**Calculated minimum direct gap and extinction coefficient at 589 nm of crystals of three elements**

The table below holds the minimum direct gap and extinction coefficient at 589 nm for 6 crystals of three elements. All values are computed with MGGAC in VASP. The geometries were relaxed with r2SCAN in a separate step before I ran these calculations.

\begin{tabular}{lrrr}
\hline
crystal & structure & minimum direct gap (eV) & extinction coefficient at 589 nm \\
\hline
YCuS2 & P-4m2 & 2.116 & 0.02 \\
CuInS2 & P-4m2 & 0.620 & 0.35 \\
Pb3Te2Se & I4/mmm & 0.923 & 1.35 \\
Ge3Te2Se & I4/mmm & 0.192 & 5.68 \\
TiSnF6 & Fm-3m & 2.548 & 0.00 \\
TiSnBr6 & Fm-3m & 1.498 & 0.30 \\
\hline
\end{tabular}

The extinction coefficient at 589 nm and the minimum direct gap tend to run against each other: where the extinction coefficient at 589 nm is higher, the minimum direct gap is mostly smaller. Pb3Te2Se has a higher extinction coefficient at 589 nm than CuInS2 (1.35 against 0.35), yet its minimum direct gap is larger (0.923 eV against 0.620 eV).